Crystals of space group R-3m: density and mean nearest-neighbour distance

The table below lists the density and mean nearest-neighbour distance of 7 crystals of space group R-3m, calculated with revPBE in the unnamed code. No calculation was needed for the mean atomic mass, which followed from the formula.

| crystal | density (g/cm³) | mean atomic mass (u) | mean nearest-neighbour distance (Å) |
|---|---|---|---|
| CoRu | 10.46 | 80 | 2.60 |
| CoIr | 15.90 | 126 | 2.62 |
| LiGaO2 | 4.80 | 27 | 2.08 |
| LiAlO2 | 3.23 | 16 | 1.99 |
| CoRh | 10.38 | 81 | 2.61 |
| Sn2SeS | 5.36 | 87 | 2.98 |
| CoPd | 10.02 | 83 | 2.67 |

Of all entries, Sn2SeS had the largest mean nearest-neighbour distance (2.98 Å) and LiAlO2 the smallest (1.99 Å). A larger mean nearest-neighbour distance mostly went together with a higher mean atomic mass. The trend did not hold for Sn2SeS compared with CoIr. Although Sn2SeS had the larger mean nearest-neighbour distance (2.98 Å versus 2.62 Å), its mean atomic mass (87 u) was lower than that of CoIr (126 u). A pair with almost equal mean nearest-neighbour distance but distinct mean atomic mass was CoIr and CoRh: 2.62 Å and 2.61 Å, against 126 u and 81 u.